For 14 point defects in crystals that contain cobalt, the density of states near the Fermi level and maximum atomic spin moment were calculated with LDA, using VASP 6.6.1, and the results are collected in the following table. These calculations start from structures that had already been relaxed with PBEsol.

<table>
<tr><th>crystal</th><th>crystal structure</th><th>defect</th><th>DOS within 0.4 eV of the Fermi level (states/eV per atom)</th><th>max. spin moment of an atom (μB)</th></tr>
<tr><td>Ti5In2CoN2</td><td>I4/mmm</td><td>20% Zr</td><td>0.97</td><td>0.000</td></tr>
<tr><td>TaCo2</td><td>cubic Laves</td><td>W-doped, cell of 24 atoms</td><td>1.45</td><td>0.191</td></tr>
<tr><td>CoSi</td><td>CsCl type</td><td>Ga-doped, cell of 32 atoms</td><td>0.79</td><td>0.363</td></tr>
<tr><td>NbCo2Ni</td><td>P4/mmm</td><td>25% Zr</td><td>0.90</td><td>0.435</td></tr>
<tr><td>CaCo2As2</td><td>I4/mmm</td><td>25% Cu</td><td>0.67</td><td>0.688</td></tr>
<tr><td>Co3IrRu</td><td>Cm</td><td>25% Cu</td><td>1.53</td><td>1.085</td></tr>
<tr><td>Co6Ru</td><td>C2/m</td><td>16.7% Al</td><td>1.45</td><td>1.217</td></tr>
<tr><td>Co2Cu</td><td>P-3m1</td><td>Ni-doped, cell of 27 atoms</td><td>0.97</td><td>1.513</td></tr>
<tr><td>AlCo2</td><td>P-3m1</td><td>Co vacancy (next to 8 Co), cell of 35 atoms</td><td>1.06</td><td>1.570</td></tr>
<tr><td>Fe4CoNi2Pt</td><td>P4/mmm</td><td>Ga-doped, cell of 32 atoms</td><td>1.06</td><td>2.398</td></tr>
<tr><td>Mn2Co2N</td><td>Cmmm</td><td>O-doped, cell of 25 atoms</td><td>1.00</td><td>2.426</td></tr>
<tr><td>FeCo2Si</td><td>Heusler</td><td>Ru-doped, cell of 32 atoms</td><td>1.21</td><td>2.542</td></tr>
<tr><td>NbCoCu</td><td>Imma</td><td>25% Mn</td><td>1.16</td><td>2.833</td></tr>
<tr><td>MnCo2Sn</td><td>Heusler</td><td>Fe-doped, cell of 32 atoms</td><td>0.58</td><td>3.017</td></tr>
</table>

The density of states near the Fermi level and the maximum atomic spin moment show no discernible correlation here.